The elastic constant C12 and formation energy of 7 crystals that contain germanium appear in the table that follows. They come from calculations with PET-OMat-S+D3(BJ), carried out in UPET.

| crystal | structure | C12 (GPa) | formation energy (eV/atom) |
|---|---|---|---|
| HfPtGe | half-Heusler | 141.4 | −0.954 |
| SiGe5N8 | R-3m | 114.7 | −0.321 |
| ZrGe5N8 | R-3m | 98.6 | −0.278 |
| Ge3Sn3N8 | R3 | 74.0 | 0.052 |
| Ga2CdGeAs4 | I-42m | 47.8 | −0.143 |
| HfGeSn3Se5S5 | P3m1 | 40.7 | −0.600 |
| GeSn3Se4S4 | P3m1 | 39.8 | −0.381 |

The elastic constant C12 is highest for HfPtGe (141.4 GPa) and lowest for GeSn3Se4S4 (39.8 GPa). Knowing the elastic constant C12 of a crystal in this table tells us little about its formation energy. Of the crystals listed, 3 contain tin. Their mean elastic constant C12 is 51.5 GPa, against 100.6 GPa for the others.